**Calculated lattice parameters a for crystals of the ReO3 type that contain oxygen**

For 8 crystals of the ReO3 type that contain oxygen, the lattice parameters a were calculated with PBE, using VASP 6.6.1, and are listed in the table. Mean atomic masses are derived from the formulas and are not outputs of the calculations.

```
crystal  a (Å)  mean atomic mass (u)
Zn3O     4.205                 53.03
WO3      3.834                 57.96
SnO3     4.085                 41.68
Te3O     4.834                 99.70
Ni3O     3.746                 48.02
SiO3     3.474                 19.02
Bi3O     4.974                160.73
GaO3     3.867                 29.43
```

The lattice parameter a ranges from 3.474 Å for SiO3 to 4.974 Å for Bi3O. Crystals with a larger lattice parameter a tend to have a higher mean atomic mass as well. The trend does not hold for SnO3 and WO3. Although SnO3 has a larger lattice parameter a (4.085 Å versus 3.834 Å), its mean atomic mass is lower, at 41.68 u compared with 57.96 u.